Calculated mean nearest-neighbour distance and surface energy for films with (10-11) faces

For 12 films with (10-11) faces, we calculated the mean nearest-neighbour distance and surface energy with PBE in Quantum ESPRESSO, and the results are gathered in the table below.

| crystal | crystal structure | film | mean nearest-neighbour distance (Å) | surface energy (J/m²) |
|---|---|---|---|---|
| In2S3(10-11) | R-3c | 8.2 Å | 2.57 | 0.06 |
| LaI3(10-11) | P6_3/m | 8.0 Å | 3.13 | 0.21 |
| Sb(10-11) | R-3m | 7.2 Å | 2.97 | 0.25 |
| Bi(10-11) | R-3m | 11.3 Å | 3.13 | 0.27 |
| In(10-11) | R-3m | 14.4 Å | 3.26 | 0.30 |
| Li6TeO6(10-11) | R-3 | 10.0 Å | 1.92 | 0.47 |
| In2Ag(10-11) | P-3m1 | 13.4 Å | 2.86 | 0.52 |
| CaAl2Ge2(10-11) | P-3m1 | 6.5 Å | 2.60 | 0.88 |
| In2O3(10-11) | R-3c | 4.6 Å | 2.09 | 1.03 |
| Li2HfN2(10-11) | P-3m1 | 5.0 Å | 2.04 | 1.30 |
| Cu3Pd2(10-11) | R-3m | 9.3 Å | 2.53 | 1.54 |
| MgSiO3(10-11) | R-3 | 8.0 Å | 1.78 | 1.56 |

Crystals with a larger mean nearest-neighbour distance mostly have a lower surface energy, although this is a tendency rather than a strict rule. An exception appears with In(10-11) and In2S3(10-11). The surface energy of In(10-11) is higher (0.30 J/m², against 0.06 J/m² for In2S3(10-11)), even though In(10-11) has the larger mean nearest-neighbour distance (3.26 Å, against 2.57 Å). In2S3(10-11) and Cu3Pd2(10-11) have nearly the same mean nearest-neighbour distance (2.57 Å and 2.53 Å), yet their values of surface energy differ clearly: 0.06 J/m² against 1.54 J/m². In(10-11) has the largest mean nearest-neighbour distance of the table, 3.26 Å. At the other end is MgSiO3(10-11), with 1.78 Å.